# Computed volume per atom, longitudinal speed of sound and elastic constant C11 of crystals with the antifluorite structure

For 15 crystals with the antifluorite structure, the volume per atom, longitudinal speed of sound and elastic constant C11 were calculated with PBEsol using VASP 6.6.1, and the results are collected in the table.

```
crystal	volume per atom (Å³)	longitudinal speed of sound (km/s)	C11 (GPa)
Mg2Si	21.1	7.666	119
Li2S	15.1	7.196	86
Rh2P	13.7	6.342	525
Ru2P	13.8	6.083	458
Mg2Ge	21.4	5.947	112
Rh2Sb	17.7	5.019	269
Al2Au	18.0	4.714	155
Mg2Cu	20.0	4.651	80
Cu2Ge	14.6	4.350	132
In2Ni	19.2	4.200	154
In2Pd	21.4	3.839	125
Ga2Au	18.8	3.360	102
In2Si	24.6	3.129	63
Ag2Sn	21.9	3.048	77
K2Te	44.3	3.032	24
```

On the whole, the volume per atom was smaller where the elastic constant C11 was higher, although the tendency was not strict. Comparing In2Ni with Li2S went against the tendency: the elastic constant C11 of In2Ni was higher (154 GPa against 86 GPa), yet its volume per atom was larger (19.2 Å³ against 15.1 Å³). Likewise, Ga2Au had a volume per atom of 18.8 Å³ while In2Pd had one of 21.4 Å³, which was larger, even though In2Pd had the higher elastic constant C11 (125 GPa against 102 GPa). Of the crystals in the table, K2Te had the largest volume per atom, at 44.3 Å³, and Rh2P the smallest volume per atom, at 13.7 Å³.